## Results for point defects in crystals that contain oxygen: maximum gap near the Fermi level and change in volume per atom

The table lists the maximum gap near the Fermi level and change in volume per atom of 11 point defects in crystals that contain oxygen, which we calculate with PBEsol in VASP.

| crystal | crystal structure | defect | max. gap near the Fermi level (eV) | change in volume (%) |
|---|---|---|---|---|
| Mg2ZnO3 | P-3m1 | Au-doped, cell of 24 atoms | 0.289 | 4.31 |
| MgZn2CdO4 | Amm2 | Mn-doped, cell of 32 atoms | 0.335 | 0.30 |
| SiGeO4 | Pmmm | 25% Fe | 0.395 | -0.90 |
| ZnSiO3 | R3m | In-doped, cell of 35 atoms | 1.875 | 2.67 |
| GaInO3 | R3c | 25% Mo | 2.066 | -0.05 |
| ScInSi2O7 | C2 | 4.76% N | 2.087 | 0.61 |
| Nb2O5 | C2/m | Ta-doped, cell of 28 atoms | 2.105 | -0.07 |
| ScTaO4 | P2_1 | 6.25% N | 2.266 | 0.81 |
| HfTiO4 | I4_1md | Nb-doped, cell of 36 atoms | 2.442 | 1.14 |
| HfO2 | P4_2/nmc | Ta-doped, cell of 24 atoms | 3.888 | -0.45 |
| Al2O3 | C2/m | Cl-doped, cell of 30 atoms | 3.909 | 5.32 |

Cl-doped Al2O3 has the largest maximum gap near the Fermi level in the table, 3.909 eV, and Au-doped Mg2ZnO3 has the smallest maximum gap near the Fermi level, 0.289 eV. The change in volume per atom does not follow the maximum gap near the Fermi level in any clear way in this set. Among the crystals that contain zinc, 3 in all, the mean maximum gap near the Fermi level is 0.833 eV. For the rest it is 2.395 eV.